# Calculated minimum optical phonon frequency and shear modulus of crystals that contain cadmium

Set: 10 crystals that contain cadmium. Quantities: minimum optical phonon frequency and shear modulus. Source: PBEsol calculations in Quantum ESPRESSO 7.5.

```
crystal             min. optical phonon at Γ (cm⁻¹)  shear modulus (GPa)
CdHgTeSe (Pmm2)                                22.4                 13.7
Cd2HgTe2Se (I-4m2)                             23.1                 14.1
CdTe (wurtzite)                                26.9                 13.6
Cd2TeSe (R3m)                                  29.4                 14.4
MgZnCd2S4 (P3m1)                               35.8                 19.6
MgCd3Se2S2 (Cm)                                37.8                 16.2
ZnCdSe2 (P3m1)                                 39.9                 19.6
Sc2CdO4 (R3m)                                  60.2                 34.3
Cd2HgF6 (Immm)                                 75.7                 25.8
MgZnCdO3 (Imm2)                                79.7                 30.0
```

The shear modulus is highest for Sc2CdO4 and lowest for CdTe. The two values are 34.3 GPa and 13.6 GPa. In most cases, where the shear modulus is higher, the minimum optical phonon frequency is higher. Compare CdHgTeSe and CdTe. CdHgTeSe has the higher shear modulus, 13.7 GPa against 13.6 GPa. Its minimum optical phonon frequency, 22.4 cm⁻¹, is still lower than the 26.9 cm⁻¹ of CdTe. Calculations of this kind do not show whether all of these crystals can be made. Some of them exist only on paper.